This table holds calculated maximum zone-centre phonon frequency without LO shift and density for 12 crystals that contain tungsten. I ran the calculations in UPET at the PET-MAD-S 1.6+D3(BJ) level.

```json
[
  {"crystal": "Li2TiWF12", "structure": "R-3m", "max. phonon at Γ, no LO shift (cm⁻¹)": 766.7, "density (g/cm³)": 3.2},
  {"crystal": "Cu2WSe2S2", "structure": "Cmm2", "max. phonon at Γ, no LO shift (cm⁻¹)": 438.6, "density (g/cm³)": 5.6},
  {"crystal": "WMoS4", "structure": "P-6m2", "max. phonon at Γ, no LO shift (cm⁻¹)": 441.7, "density (g/cm³)": 6.3},
  {"crystal": "CrWSe2S2", "structure": "P3m1", "max. phonon at Γ, no LO shift (cm⁻¹)": 449.4, "density (g/cm³)": 6.9},
  {"crystal": "W2Mo2Se3S5", "structure": "P3m1", "max. phonon at Γ, no LO shift (cm⁻¹)": 429.9, "density (g/cm³)": 7.0},
  {"crystal": "W2MoSeS5", "structure": "Cm", "max. phonon at Γ, no LO shift (cm⁻¹)": 423.8, "density (g/cm³)": 7.1},
  {"crystal": "WMoTeS3", "structure": "P3m1", "max. phonon at Γ, no LO shift (cm⁻¹)": 432.6, "density (g/cm³)": 7.1},
  {"crystal": "Ga3In3WO12", "structure": "R3", "max. phonon at Γ, no LO shift (cm⁻¹)": 891.2, "density (g/cm³)": 7.2},
  {"crystal": "W3Se2S4", "structure": "Cm", "max. phonon at Γ, no LO shift (cm⁻¹)": 416.8, "density (g/cm³)": 8.3},
  {"crystal": "WSeS", "structure": "P6_3mc", "max. phonon at Γ, no LO shift (cm⁻¹)": 414.7, "density (g/cm³)": 8.5},
  {"crystal": "W4TeSe7", "structure": "P3m1", "max. phonon at Γ, no LO shift (cm⁻¹)": 311.0, "density (g/cm³)": 9.2},
  {"crystal": "W4Te3Se5", "structure": "P3m1", "max. phonon at Γ, no LO shift (cm⁻¹)": 305.1, "density (g/cm³)": 9.4}
]
```

I find that a higher density usually goes with a lower maximum zone-centre phonon frequency without LO shift here. The tendency does not hold for Ga3In3WO12 and Cu2WSe2S2. The density of Ga3In3WO12 is higher (7.2 g/cm³ against 5.6 g/cm³), but its maximum zone-centre phonon frequency without LO shift (891.2 cm⁻¹) is higher than that of Cu2WSe2S2 (438.6 cm⁻¹). The density ranges from 3.2 g/cm³ for Li2TiWF12 to 9.4 g/cm³ for W4Te3Se5.